### Computed density of states near the Fermi level, maximum shift of a host atom, defect formation energy and outward shift of the neighbours for point defects in crystals that contain silicon

Here we look at 9 point defects in crystals that contain silicon. For each one, PBEsol calculations in the unnamed plane-wave code gave the density of states near the Fermi level, maximum shift of a host atom, defect formation energy and outward shift of the neighbours shown in the table.

| crystal | crystal structure | defect | DOS within 0.4 eV of the Fermi level (states/eV per atom) | max. shift of a host atom (Å) | defect formation energy (eV) | mean outward shift of neighbours (Å) |
|---|---|---|---|---|---|---|
| WMoSi4C6 | P3m1 | C vacancy (site 2 of 6), cell of 47 atoms | 0.3 | 0.63 | 1.8 | 0.20 |
| AlSi2O6 | C222 | Al-on-Si antisite, cell of 36 atoms | 0.7 | 0.33 | 2.9 | 0.11 |
| HfTiSi4 | F222 | Si vacancy (14-fold site), cell of 35 atoms | 0.4 | 0.28 | 2.6 | -0.03 |
| CoNi3Si4 | Pm | Ni vacancy (site 2 of 3), cell of 31 atoms | 0.3 | 0.21 | 2.1 | -0.05 |
| TiTaSi4 | F222 | Ti vacancy, cell of 35 atoms | 0.3 | 0.14 | 4.0 | -0.03 |
| Pt8Si5Ge3 | Cm | Ge-on-Si antisite (next to 1 Ge, 6 Pt and 1 Si), cell of 32 atoms | 0.3 | 0.09 | 0.4 | 0.05 |
| Ni8Si3Ge | Pm | Ni vacancy (site 2 of 8), cell of 23 atoms | 0.4 | 0.07 | 1.2 | -0.02 |
| Zr2HfTiSi4 | Pm | Ti-on-Zr antisite (site 2 of 2), cell of 32 atoms | 0.3 | 0.07 | 0.4 | -0.05 |
| Zr2PtIr3Si4 | P-4m2 | Pt-on-Ir antisite (5-fold site), cell of 30 atoms | 0.4 | 0.05 | -0.2 | 0.02 |

Where the maximum shift of a host atom is larger, the defect formation energy is usually higher too. An exception is the C vacancy in WMoSi4C6: its maximum shift of a host atom is larger than that of the Ti vacancy in TiTaSi4 (0.63 Å against 0.14 Å), yet its defect formation energy is lower (1.8 eV against 4.0 eV). Start with the extremes: the maximum shift of a host atom is largest for the C vacancy in WMoSi4C6, at 0.63 Å, and smallest for the Pt-on-Ir antisite in Zr2PtIr3Si4, at 0.05 Å. The defect energies are for neutral defects, with atoms exchanged with the pure elements.